**Computed density of states near the Fermi level and surface energy, films that contain silver**

Below are calculated values of density of states near the Fermi level and surface energy for 16 films that contain silver. All calculations used PBE in VASP.

```
crystal          crystal structure    film  DOS within 0.2 eV of the Fermi level (states/eV per atom)  surface energy (J/m²)
NiAg2Pd(110)                  Pmmm   4.6 Å                                                      1.017                  1.001
AlAg(11-20)                   R-3m  13.3 Å                                                      0.399                  0.803
Co3Ag(111)              Cu3Au type   8.5 Å                                                      1.009                  1.344
In2Ag(10-11)                 P-3m1  10.7 Å                                                      0.417                  0.475
AgAu4(10-11)                  R-3m   7.6 Å                                                      0.299                  0.844
CoAgSn2(010)                Pmn2_1  13.8 Å                                                      0.680                  0.568
Al3Ag2(001)                   C2/m  10.0 Å                                                      0.405                  0.897
SrAg4As2(10-11)               R-3m  11.8 Å                                                      0.294                  0.860
Cu2AgSn(100)                P2_1/m  10.0 Å                                                      0.359                  0.676
AgRu(11-20)                WC type   5.4 Å                                                      1.187                  1.154
Mg2Ag5(001)                   C2/m   6.6 Å                                                      0.334                  0.974
AlCuAg(11-20)                  R3m   7.2 Å                                                      0.390                  0.921
LiAgH3(11-20)                  R3c   5.0 Å                                                      0.045                  0.189
MgAgSb(100)                 P4/nmm  11.1 Å                                                      0.164                  0.452
CoCuAg(010)                 P2_1/m   5.4 Å                                                      0.896                  1.227
LaCuAg(11-20)                P-6m2   4.6 Å                                                      1.100                  0.951
```

Crystals with a higher surface energy mostly have a higher density of states near the Fermi level as well. The tendency does not hold for Mg2Ag5(001) and CoAgSn2(010). Although Mg2Ag5(001) has the higher surface energy, 0.974 J/m² against 0.568 J/m², its density of states near the Fermi level of 0.334 states/eV per atom is lower than the 0.680 states/eV per atom of CoAgSn2(010).

The extremes of density of states near the Fermi level are 1.187 states/eV per atom for AgRu(11-20) and 0.045 states/eV per atom for LiAgH3(11-20). Mean density of states near the Fermi level: 0.862 states/eV per atom for the 3 crystals that contain cobalt, 0.493 states/eV per atom for the rest.